### Density of states near the Fermi level and Fermi velocity of crystals of two elements

The following table gives calculated values of density of states near the Fermi level and Fermi velocity for 11 crystals of two elements. All calculations used HSE12s and were run in VASP. All structures had been relaxed with r2SCAN before these calculations were made.

```
crystal  structure  DOS within 0.2 eV of the Fermi level (states/eV per atom)  mean Fermi velocity (×10⁵ m/s)
TiRh        P4/mmm                                                      0.780                           5.470
VMo      CsCl type                                                      0.524                           8.338
AuPt     CsCl type                                                      0.522                           6.408
InSb          C2/m                                                      0.470                          12.358
HgSe     rock salt                                                      0.389                           6.517
AuPd     CsCl type                                                      0.371                           7.073
MoP      NiAs type                                                      0.333                           7.585
MoP        WC type                                                      0.307                           7.673
NbB2        P6/mmm                                                      0.290                           9.798
HgO      rock salt                                                      0.219                           3.487
CuPd     CsCl type                                                      0.172                          11.690
```

Knowing the density of states near the Fermi level of a crystal in this table says little about its Fermi velocity. The highest density of states near the Fermi level in the table belongs to TiRh, with 0.780 states/eV per atom. The lowest belongs to CuPd, with 0.172 states/eV per atom.